For 15 point defects in crystals that contain magnesium, the maximum gap near the Fermi level and maximum shift of a host atom were calculated with r2SCAN using VASP and are given below.

```json
[
  {"crystal": "MgZnSe2", "crystal structure": "R-3m", "defect": "H interstitial, cell of 29 atoms", "max. gap near the Fermi level (eV)": 0.9, "max. shift of a host atom (Å)": 0.4},
  {"crystal": "Mg2Pb2Se3S", "crystal structure": "Cm", "defect": "Se-on-S antisite (next to 2 Mg and 4 Pb), cell of 32 atoms", "max. gap near the Fermi level (eV)": 1.1, "max. shift of a host atom (Å)": 0.1},
  {"crystal": "MgCr2O4", "crystal structure": "I4_1/amd", "defect": "Cr vacancy, cell of 27 atoms", "max. gap near the Fermi level (eV)": 1.1, "max. shift of a host atom (Å)": 0.3},
  {"crystal": "MgSiAs2O8", "crystal structure": "Amm2", "defect": "As vacancy (site 1 of 2), cell of 23 atoms", "max. gap near the Fermi level (eV)": 1.3, "max. shift of a host atom (Å)": 0.7},
  {"crystal": "MgZn7O8", "crystal structure": "Cm", "defect": "Zn vacancy (site 1 of 5), cell of 31 atoms", "max. gap near the Fermi level (eV)": 1.5, "max. shift of a host atom (Å)": 0.2},
  {"crystal": "MgZn4O5", "crystal structure": "Cm", "defect": "Zn vacancy (site 3 of 4), cell of 29 atoms", "max. gap near the Fermi level (eV)": 1.8, "max. shift of a host atom (Å)": 0.2},
  {"crystal": "MgCd2S3", "crystal structure": "P3m1", "defect": "Cd vacancy (site 1 of 2), cell of 23 atoms", "max. gap near the Fermi level (eV)": 1.8, "max. shift of a host atom (Å)": 0.2},
  {"crystal": "MgZn5O6", "crystal structure": "R3", "defect": "O vacancy (site 3 of 4), cell of 23 atoms", "max. gap near the Fermi level (eV)": 1.9, "max. shift of a host atom (Å)": 0.2},
  {"crystal": "Mg2ZnCdS4", "crystal structure": "R3m", "defect": "S vacancy (next to 3 Mg and 1 Zn), cell of 31 atoms", "max. gap near the Fermi level (eV)": 1.9, "max. shift of a host atom (Å)": 0.6},
  {"crystal": "MgZnO2", "crystal structure": "Pm", "defect": "Zn vacancy (site 2 of 3), cell of 23 atoms", "max. gap near the Fermi level (eV)": 2.1, "max. shift of a host atom (Å)": 0.2},
  {"crystal": "MgIn2O4", "crystal structure": "spinel", "defect": "H interstitial, cell of 29 atoms", "max. gap near the Fermi level (eV)": 2.3, "max. shift of a host atom (Å)": 0.4},
  {"crystal": "MgCdS2", "crystal structure": "P3m1", "defect": "Mg vacancy, cell of 35 atoms", "max. gap near the Fermi level (eV)": 2.4, "max. shift of a host atom (Å)": 0.1},
  {"crystal": "MgO", "crystal structure": "rock salt", "defect": "O vacancy, cell of 53 atoms", "max. gap near the Fermi level (eV)": 3.3, "max. shift of a host atom (Å)": 0.0},
  {"crystal": "MgS", "crystal structure": "rock salt", "defect": "O interstitial, cell of 33 atoms", "max. gap near the Fermi level (eV)": 3.3, "max. shift of a host atom (Å)": 0.6},
  {"crystal": "Mg4ZnO5", "crystal structure": "C2/m", "defect": "O vacancy (next to 4 Mg and 2 Zn), cell of 29 atoms", "max. gap near the Fermi level (eV)": 3.4, "max. shift of a host atom (Å)": 0.3}
]
```

The O vacancy in Mg4ZnO5 has the largest maximum gap near the Fermi level in the table at 3.4 eV, while the H interstitial in MgZnSe2 has the smallest at 0.9 eV. The maximum shift of a host atom and the maximum gap near the Fermi level show no clear relation in this table.